## Films with (111) faces: band gap and electron affinity

The table below lists the band gap and electron affinity of 11 films with (111) faces, calculated with PBEsol in VASP.

| crystal | crystal structure | film | band gap (eV) | electron affinity (eV) |
|---|---|---|---|---|
| Rb2PdCl6(111) | Fm-3m | 17.1 Å | 1.284 | 5.38 |
| Mg2Ge(111) | antifluorite | 11.0 Å | 0.472 | 2.86 |
| Li2Te(111) | antifluorite | 14.9 Å | 2.598 | 1.88 |
| SnF2(111) | fluorite | 10.0 Å | 2.988 | 2.70 |
| C(111) | diamond | 12.3 Å, H-capped | 2.778 | 0.74 |
| Li2Se(111) | antifluorite | 6.9 Å | 3.200 | 1.44 |
| CaF2(111) | fluorite | 12.5 Å | 6.818 | 1.28 |
| Mg2Si(111) | antifluorite | 3.7 Å | 0.756 | 2.82 |
| Na4Ag2S3(111) | – | 11 Å, Ag at the surface | 0.698 | 4.71 |
| Sn(111) | diamond | 3.8 Å, H-capped | 0.636 | 4.28 |
| Si(111) | diamond | 12.5 Å, H-capped | 0.858 | 3.88 |

The largest band gap in the table belongs to CaF2(111) (6.818 eV), and the smallest to Mg2Ge(111) (0.472 eV). On the whole, the band gap runs against the electron affinity: where the electron affinity is larger, the band gap is usually smaller.

One departure from the trend: Rb2PdCl6(111) has a larger electron affinity than Mg2Ge(111) (5.38 eV versus 2.86 eV), while its band gap is larger (1.284 eV versus 0.472 eV). Li2Se(111) and C(111) do not follow the tendency either. For Li2Se(111) the electron affinity is larger (1.44 eV, as opposed to 0.74 eV for C(111)), whereas its band gap is larger, 3.200 eV compared with 2.778 eV.